**Computed change in volume per atom, maximum gap near the Fermi level and distance to the site's neighbours for a set of point defects in crystals that contain oxygen**

Calculations with PBEsol, carried out in the unnamed plane-wave code, gave the change in volume per atom, maximum gap near the Fermi level and distance to the site's neighbours of 9 point defects in crystals that contain oxygen shown in the table.

| crystal | crystal structure | defect | change in volume (%) | max. gap near the Fermi level (eV) | mean distance to neighbours (Å) |
|---|---|---|---|---|---|
| CaAl2O4 | P2_1/m | 12.5% P | 20.930 | 2.132 | 2.481 |
| BaTiO3 | P4mm | Ge-doped, cell of 30 atoms | 10.642 | 1.407 | 2.393 |
| BaZrO3 | cubic perovskite | H-doped, cell of 40 atoms | 0.049 | 3.238 | 2.166 |
| MgAl2O4 | spinel | Ge-doped, cell of 56 atoms | 1.427 | 3.522 | 2.069 |
| Li5TaO5 | C2/m | Hf-doped, cell of 66 atoms | 0.768 | 3.754 | 2.056 |
| SiO2 | C2 | 12.5% Sb | 1.533 | 3.393 | 1.982 |
| GaInO3 | P6_3/mmc | 25% Al | −1.343 | 1.567 | 1.894 |
| WPbO4 | I4_1/a | N-doped, cell of 24 atoms | −1.782 | 2.583 | 1.839 |
| Cu2O | Pn-3m | 6.25% Be | −2.572 | 0.470 | 1.525 |

Of the crystals in the table, CaAl2O4 with 12.5% P had the largest distance to the site's neighbours (2.481 Å) and Cu2O with 6.25% Be the smallest distance to the site's neighbours (1.525 Å). On the whole, the distance to the site's neighbours and the change in volume per atom rose together: crystals whose distance to the site's neighbours was larger mostly also had a larger change in volume per atom. The trend was broken by H-doped BaZrO3 and SiO2 with 12.5% Sb: although the distance to the site's neighbours was larger for H-doped BaZrO3 (2.166 Å) than for SiO2 with 12.5% Sb (1.982 Å), the change in volume per atom of H-doped BaZrO3 was smaller, at 0.049 % against 1.533 %.